### Calculated lattice parameter c and Fermi velocity of crystals of the WC type

The table below lists the lattice parameter c and Fermi velocity of 9 crystals of the WC type. All values were calculated with LDA in GPAW.

```
crystal   c (Å)  mean Fermi velocity (×10⁵ m/s)
AlP      3.0283                           11.38
GaP      3.1149                           10.71
WN       2.8458                            7.46
MoGe     3.5394                            4.33
VS       3.0254                            3.68
CuMo     4.4575                            5.80
AgPt     4.7022                            8.85
BP       2.6224                           14.23
BeAl     3.9396                           11.32
```

For these crystals, the Fermi velocity and the lattice parameter c appear to vary independently of each other. The Fermi velocity is highest for BP (14.23 ×10⁵ m/s) and lowest for VS (3.68 ×10⁵ m/s).